Table of defect formation energy and outward shift of the neighbours for point defects in crystals that contain arsenic

For each of 12 point defects in crystals that contain arsenic, the table gives the defect formation energy and outward shift of the neighbours as calculated with PBEsol in VASP 6.6.1.

```
crystal	crystal structure	defect	defect formation energy (eV)	mean outward shift of neighbours (Å)
Al3Ga2AsP4	R3m	Ga-on-P antisite (site 3 of 4), cell of 30 atoms	3.5	0.087
CdAs2O6	P-31m	As vacancy, cell of 26 atoms	12.0	0.084
Ga3As2P	P3m1	P-on-Ga antisite (site 3 of 6), cell of 36 atoms	2.5	0.047
NiRhAs	P4/nmm	As-on-Rh antisite, cell of 24 atoms	3.0	0.037
BAsO4	I-4	B vacancy, cell of 29 atoms	10.1	-0.096
AlGa3AsP3	R3m	Ga vacancy (site 2 of 3), cell of 31 atoms	3.2	-0.238
In3AsP2	Pmm2	P vacancy (site 1 of 3), cell of 23 atoms	2.3	-0.256
ZnGeAs2	I-42d	Zn vacancy, cell of 31 atoms	1.9	-0.295
GaBAsP	R3m	B-on-As antisite, −1.2% biaxial strain in the (0001) plane, cell of 28 atoms	2.4	-0.306
Al3InSb2As2	Pmm2	Al vacancy (site 3 of 3), cell of 31 atoms	2.6	-0.309
Al2SbAs	P-4m2	Sb vacancy, cell of 31 atoms	2.7	-0.471
GaIn3Sb2As2	Pm	In vacancy (site 1 of 3), cell of 31 atoms	1.5	-0.472
```

The outward shift of the neighbours is largest for the Ga-on-P antisite in Al3Ga2AsP4 and smallest for the In vacancy in GaIn3Sb2As2, at 0.087 Å and -0.472 Å respectively. A larger outward shift of the neighbours mostly goes with a higher defect formation energy in these crystals.

The trend does not hold for the P vacancy in In3AsP2 relative to the Sb vacancy in Al2SbAs: outward shift of the neighbours -0.256 Å against -0.471 Å, defect formation energy 2.3 eV against 2.7 eV. The crystal with the larger outward shift of the neighbours thus has the lower defect formation energy. Crystals that contain antimony (3 in the table) average -0.417 Å in outward shift of the neighbours, against -0.104 Å for the others.